We calculated the band gap and formation energy of 8 crystals of space group Cmc2_1 with PBEsol, using GPAW. The table collects the results. Mean atomic mass is given for reference. It is determined by the formula, not computed.

```json
[
  {"crystal": "Ca2YInSe5", "mean atomic mass (u)": 75.42, "band gap (eV)": 1.3, "formation energy (eV/atom)": -1.531},
  {"crystal": "Sr2YInSe5", "mean atomic mass (u)": 85.98, "band gap (eV)": 1.3, "formation energy (eV/atom)": -1.610},
  {"crystal": "YInPb2Se5", "mean atomic mass (u)": 112.55, "band gap (eV)": 1.2, "formation energy (eV/atom)": -0.893},
  {"crystal": "Ba2YInSe5", "mean atomic mass (u)": 97.03, "band gap (eV)": 1.1, "formation energy (eV/atom)": -1.645},
  {"crystal": "Na2Se2S", "mean atomic mass (u)": 47.20, "band gap (eV)": 0.6, "formation energy (eV/atom)": -0.638},
  {"crystal": "CoPt3Si4", "mean atomic mass (u)": 94.56, "band gap (eV)": 0.0, "formation energy (eV/atom)": -0.705},
  {"crystal": "Pd3PtSi2Ge2", "mean atomic mass (u)": 89.47, "band gap (eV)": 0.0, "formation energy (eV/atom)": -0.577},
  {"crystal": "Si3SnC2", "mean atomic mass (u)": 37.83, "band gap (eV)": 0.0, "formation energy (eV/atom)": 0.309}
]
```

Crystals with a higher formation energy mostly have a smaller band gap. Ca2YInSe5 and Ba2YInSe5 go against this. Ca2YInSe5 has the higher formation energy, -1.531 eV/atom to -1.645 eV/atom, while its band gap of 1.3 eV is larger than the 1.1 eV of Ba2YInSe5.